**Calculated band gaps for crystals that contain oxygen**

The band gaps given here for 11 crystals that contain oxygen were obtained by calculation, using mBJ as implemented in VASP 6.6.1. The geometries were not relaxed with the method used for the values here, but with PBEsol. Unlike the other columns, the mean atomic mass was not calculated but taken from the formula of each crystal.

```json
[
  {"crystal": "BaTi2PbO6", "structure": "P4/mmm", "mean atomic mass (u)": 53.63, "band gap (eV)": 2.5},
  {"crystal": "ZrSi2GeO8", "structure": "Pm", "mean atomic mass (u)": 29.00, "band gap (eV)": 2.8},
  {"crystal": "SrTiO3", "structure": "Amm2", "mean atomic mass (u)": 36.70, "band gap (eV)": 3.0},
  {"crystal": "MgTiO3", "structure": "I4/mcm", "mean atomic mass (u)": 24.03, "band gap (eV)": 3.2},
  {"crystal": "ZrHfTi2O8", "structure": "Imm2", "mean atomic mass (u)": 41.12, "band gap (eV)": 3.3},
  {"crystal": "ZrTiO4", "structure": "P-4m2", "mean atomic mass (u)": 33.85, "band gap (eV)": 3.4},
  {"crystal": "SnCO4", "structure": "P2_1", "mean atomic mass (u)": 32.45, "band gap (eV)": 3.5},
  {"crystal": "BiAsO4", "structure": "I4_1/a", "mean atomic mass (u)": 57.98, "band gap (eV)": 4.1},
  {"crystal": "CdSe2O5", "structure": "C2/c", "mean atomic mass (u)": 43.79, "band gap (eV)": 4.2},
  {"crystal": "ZrSi3Sn2O12", "structure": "P1", "mean atomic mass (u)": 33.60, "band gap (eV)": 4.3},
  {"crystal": "BaSrZr2O6", "structure": "Imm2", "mean atomic mass (u)": 50.34, "band gap (eV)": 4.5}
]
```

There is no clear connection between the mean atomic mass and the band gap among these crystals. The largest band gap in the table belongs to BaSrZr2O6, at 4.5 eV. The smallest belongs to BaTi2PbO6, at 2.5 eV. ZrTiO4 and ZrSi3Sn2O12 are a useful pair to compare. Their mean atomic mass is nearly equal, 33.85 u and 33.60 u, while the band gap differs clearly, 3.4 eV and 4.3 eV.